Crystals that contain osmium: volume per atom and density

The table below gives the volume per atom and density of 17 crystals that contain osmium, which I calculated with PBE in VASP.

| crystal | volume per atom (Å³) | density (g/cm³) |
|---|---|---|
| RbZnOs (P4/mmm) | 41.4 | 4.56 |
| OsBr3 (ReO3 type) | 34.7 | 5.14 |
| Tb3InOs (P6_3/mcm) | 34.2 | 7.59 |
| Sr3Os (Cu3Au type) | 31.4 | 5.99 |
| SrOs2 (CdI2 type) | 24.7 | 10.48 |
| CaOs (P4/mmm) | 19.1 | 9.99 |
| Na2Os (P6_3/mmc) | 18.7 | 6.99 |
| Ti2Os (antifluorite) | 18.4 | 8.60 |
| LaOs3 (Cu3Au type) | 17.8 | 16.52 |
| OsGe3 (Pm-3n) | 16.4 | 10.36 |
| OsMo2 (P6/mmm) | 15.4 | 13.73 |
| CuOs2 (P6/mmm) | 14.3 | 17.17 |
| TmOsH (P4/mmm) | 13.8 | 14.41 |
| LiOs2 (Immm) | 13.4 | 15.99 |
| Os3ReC (Pm-3m) | 13.2 | 19.33 |
| Cu2Os (I4/mmm) | 12.8 | 13.68 |
| OsO (zinc blende) | 12.5 | 13.70 |

I find the largest value of density for Os3ReC, 19.33 g/cm³, and the smallest for RbZnOs, 4.56 g/cm³. I see a general tendency for the volume per atom to decrease as the density increases.

LaOs3 and Cu2Os go against this: LaOs3 has the higher density of the two (16.52 g/cm³ against 13.68 g/cm³), yet its volume per atom is larger (17.8 Å³ against 12.8 Å³). Density depends only on the mean atomic mass and the volume per atom. LaOs3 has the larger volume per atom, but its atoms average 177 u against 106 u for Cu2Os, and that is enough to make LaOs3 the denser crystal.

Volumes from PBE are usually slightly larger than measured ones, which makes the densities slightly too low.